### Table of yttrium-doped crystals with gap between filled and empty levels and substitution energy

The numbers below are calculated, not measured: gap between filled and empty levels and substitution energy for 10 yttrium-doped crystals, obtained with PBEsol in Quantum ESPRESSO.

| crystal | crystal structure | defect | gap between filled and empty levels (eV) | substitution energy (eV) |
|---|---|---|---|---|
| LaMg2TaO6 | R-3 | Y-doped, cell of 40 atoms | 4.23 | -0.497 |
| La2O3 | P-3m1 | Y-doped, cell of 30 atoms | 3.82 | -0.170 |
| Sr2ZrTiO6 | I4/m | Y-doped, cell of 40 atoms | 0.00 | 3.006 |
| Sc3GaInN5 | Cm | Y-doped, cell of 30 atoms | 1.03 | 0.785 |
| ScAlGa2N4 | P-42m | Y-doped, cell of 32 atoms | 2.16 | 1.047 |
| Sr2ZrHfO6 | I4/m | Y-doped, cell of 30 atoms | 0.00 | 1.496 |
| HfSnO4 | Cmmm | Y-doped, −0.8% biaxial strain in the (010) plane, cell of 24 atoms | 0.00 | 3.171 |
| Ti2AlNi2Sb | R3m | Y-doped, cell of 24 atoms | 0.00 | 0.613 |
| La2Ti2O7 | Cmc2_1 | Y-doped, cell of 44 atoms | 2.89 | -0.223 |
| ZrHf3O8 | Pmm2 | Y-doped, cell of 24 atoms | 0.00 | 2.588 |

Averaged over the 3 crystals that contain lanthanum, the gap between filled and empty levels comes to 3.65 eV, compared with 0.46 eV for the remaining ones. On the whole, gap between filled and empty levels and substitution energy move in opposite directions here. Where the gap between filled and empty levels is larger, the substitution energy is usually lower. Compare Y-doped ScAlGa2N4 with Y-doped Ti2AlNi2Sb. Although Y-doped ScAlGa2N4 has the larger gap between filled and empty levels, 2.16 eV against 0.00 eV, its substitution energy of 1.047 eV is higher than that of Y-doped Ti2AlNi2Sb, 0.613 eV.